For 8 crystals of space group P6_3mc, basal-plane lattice thermal conductivity at 300 K, density and lattice parameter a were calculated with PET-MAD-S 1.6+D3(BJ) in UPET, and the table gives the results.

\begin{tabular}{lrrr}
\hline
crystal & basal-plane lattice thermal conductivity at 300 K (W/(m K)) & density (g/cm³) & a (Å) \\
\hline
BiTeCl & 3 & 6.28 & 4.2768 \\
CaAlBiO & 5 & 5.52 & 4.1461 \\
BiSeCl & 4 & 6.07 & 4.1075 \\
CaAlSbO & 5 & 4.06 & 4.0884 \\
CaAlAsO & 11 & 3.61 & 3.8801 \\
CaAlPO & 14 & 2.75 & 3.7891 \\
MoSeS & 54 & 5.99 & 3.2348 \\
SiC & 413 & 3.25 & 3.0698 \\
\hline
\end{tabular}

At the ends of the basal-plane lattice thermal conductivity at 300 K range stand BiTeCl, with 3 W/(m K), and SiC, with 413 W/(m K). Where the lattice parameter a is larger, the basal-plane lattice thermal conductivity at 300 K is mostly lower. An exception is CaAlBiO. Its lattice parameter a, 4.1461 Å, is larger than that of BiSeCl, 4.1075 Å, but its basal-plane lattice thermal conductivity at 300 K, 5 W/(m K), is higher than the 4 W/(m K) of BiSeCl.